Germanium-doped crystals that contain antimony: change in volume per atom and distance to the site's neighbours

Listed below are 10 germanium-doped crystals that contain antimony together with their change in volume per atom and distance to the site's neighbours. All values were obtained from PBEsol calculations performed in VASP.

\begin{tabular}{lrrrr}
\hline
crystal & crystal structure & defect & change in volume (\%) & mean distance to neighbours (Å) \\
\hline
Na3Sb & P6\_3/mmc & Ge-doped, cell of 24 atoms & -0.857 & 3.253 \\
SrHfSb2 & R-3m & Ge-doped, cell of 28 atoms & -1.023 & 2.952 \\
Au5Sb & R32 & Ge-doped, cell of 24 atoms & -1.579 & 2.897 \\
InSb & wurtzite & Ge-doped, cell of 36 atoms & -0.540 & 2.729 \\
AlSb & wurtzite & Ge-doped, cell of 36 atoms & 0.307 & 2.717 \\
ZnSnSb2 & I-42d & Ge-doped, cell of 40 atoms & -0.973 & 2.680 \\
Al4Sb2AsP & R3m & Ge-doped, cell of 32 atoms & 0.419 & 2.539 \\
GaB3SbAs3 & Pmm2 & Ge-doped, cell of 32 atoms & 3.235 & 2.535 \\
NiSbS & P2\_13 & Ge-doped, cell of 24 atoms & -1.633 & 2.454 \\
AlGaSbP & R3m & Ge-doped, cell of 32 atoms & -1.764 & 2.420 \\
\hline
\end{tabular}

Of the crystals listed, Ge-doped Na3Sb has the largest distance to the site's neighbours (3.253 Å) and Ge-doped AlGaSbP the smallest (2.420 Å). These data do not suggest a clear dependence of the distance to the site's neighbours on the change in volume per atom.